Density and mean nearest-neighbour distance of crystals that contain vanadium

Using Quantum ESPRESSO with PBEsol, the density and mean nearest-neighbour distance were calculated for 10 crystals that contain vanadium. The table below shows what came out. We should keep in mind that the mean atomic mass is not a calculated result. It is simply read off from the formula.

```
crystal              density (g/cm³)  mean atomic mass (u)  mean nearest-neighbour distance (Å)
VPbSeO2 (P4/mmm)                7.95                    74                               2.2297
VWB2 (Amm2)                    11.13                    64                               2.0432
Zr3VC2N2 (R3m)                  6.90                    47                               2.2176
V2H (I4_1/amd)                  6.13                    34                               1.7800
HfTi2VSi4Ge4 (C222)             6.82                    61                               2.5511
V3N (P-6m2)                     6.26                    42                               2.1784
V2C (Pbcn)                      5.94                    38                               1.9904
VGeSn (Fdd2)                    7.94                    81                               2.6625
Nb3V2N5 (Amm2)                  7.66                    45                               2.1305
VN (NiAs type)                  6.42                    32                               2.0468
```

Among these crystals, the mean nearest-neighbour distance is largest for VGeSn, where it reaches 2.6625 Å. It is smallest for V2H, at 1.7800 Å. Comparing any two crystals in the table, the one with the larger mean nearest-neighbour distance will usually have the higher mean atomic mass too. This is a general pattern rather than a rule without exceptions. One exception is given by V3N and VWB2, with values of mean nearest-neighbour distance of 2.1784 Å and 2.0432 Å and values of mean atomic mass of 42 u and 64 u. Here the crystal with the larger mean nearest-neighbour distance, V3N, has the lower mean atomic mass. It is instructive to compare VPbSeO2 with Zr3VC2N2. Their mean nearest-neighbour distance is almost the same (2.2297 Å and 2.2176 Å), yet the mean atomic mass is 74 u for VPbSeO2 and 47 u for Zr3VC2N2.